## Computed Young's modulus and Debye temperature across crystals that contain palladium

Below you'll find Young's modulus and Debye temperature of 15 crystals that contain palladium, as calculated with PET-OMAD-S in UPET 0.3.1.

| crystal | Young's modulus (GPa) | elastic Debye temperature (K) |
|---|---|---|
| Pd4Se5S3 (R3) | 51.7 | 208.6 |
| PdPtS2 (Pmm2) | 61.0 | 206.8 |
| BaCaPd4Sb4 (I4/mmm) | 67.2 | 210.4 |
| Cd3Pd2 (P-3m1) | 68.9 | 203.1 |
| HgPd3 (Cu3Au type) | 94.8 | 211.1 |
| InPd2As (Pmn2_1) | 97.8 | 249.9 |
| Pd8Ge4Sn3Pb (Cm) | 102.2 | 249.0 |
| TlPd3 (I4/mmm) | 123.4 | 242.8 |
| PdPt3SiGe3 (I4mm) | 128.3 | 259.7 |
| CaPd2P2 (Fmmm) | 136.1 | 373.5 |
| Zn2Pd3 (I4/mmm) | 139.1 | 304.1 |
| ZrPd2Si2 (I4/mmm) | 159.9 | 372.5 |
| Pd3Ru (Cu3Au type) | 259.4 | 390.6 |
| LaPd3 (Cu3Au type) | 295.3 | 415.5 |
| Ta2Pd5Ir5 (P2/c) | 333.0 | 369.2 |

For Pd4Se5S3 the Young's modulus is 51.7 GPa, the lowest in the set, whereas Ta2Pd5Ir5 reaches 333.0 GPa, the highest. Mostly, the crystals with a higher Debye temperature also show a higher Young's modulus.

Compare Pd4Se5S3 with Cd3Pd2: Pd4Se5S3 has the higher Debye temperature, 208.6 K against 203.1 K, while its Young's modulus of 51.7 GPa is lower than the 68.9 GPa of Cd3Pd2. The same thing happens with InPd2As and TlPd3. Although InPd2As has a higher Debye temperature (249.9 K vs. 242.8 K), its Young's modulus is lower, with 97.8 GPa for InPd2As against 123.4 GPa for TlPd3.